**The formation energies of crystals that contain tin**

The formation energies of 7 crystals that contain tin are listed below. They were computed with GPAW 26.7.0, using PBEsol. The mean atomic mass follows directly from the formula. No calculation is needed for it.

```json
[
  {"crystal": "Zr2NbSnO8 (Amm2)", "mean atomic mass (u)": 43.5, "formation energy (eV/atom)": -2.789},
  {"crystal": "CsKSnCl6 (P4/nmm)", "mean atomic mass (u)": 55.9, "formation energy (eV/atom)": -1.576},
  {"crystal": "Cr6SiSnB (P-6)", "mean atomic mass (u)": 52.2, "formation energy (eV/atom)": -0.058},
  {"crystal": "Cu3Sn (Fm-3m)", "mean atomic mass (u)": 77.3, "formation energy (eV/atom)": 0.028},
  {"crystal": "SiGe2Sn5 (R3m)", "mean atomic mass (u)": 95.9, "formation energy (eV/atom)": 0.071},
  {"crystal": "Si4Sn5Pb7 (P3m1)", "mean atomic mass (u)": 134.8, "formation energy (eV/atom)": 0.327},
  {"crystal": "TaSnC2 (P6_3mc)", "mean atomic mass (u)": 80.9, "formation energy (eV/atom)": 0.534}
]
```

In most cases, a higher mean atomic mass goes with a higher formation energy. The tendency fails for CsKSnCl6 and Cr6SiSnB. Of the two, CsKSnCl6 has the higher mean atomic mass, with 55.9 u against 52.2 u. But the formation energy of CsKSnCl6 is lower: -1.576 eV/atom against -0.058 eV/atom. The formation energy is highest for TaSnC2, with 0.534 eV/atom. It is lowest for Zr2NbSnO8, with -2.789 eV/atom. The mean formation energy is 0.113 eV/atom for the 3 crystals that contain silicon. It is -0.951 eV/atom for the remaining crystals.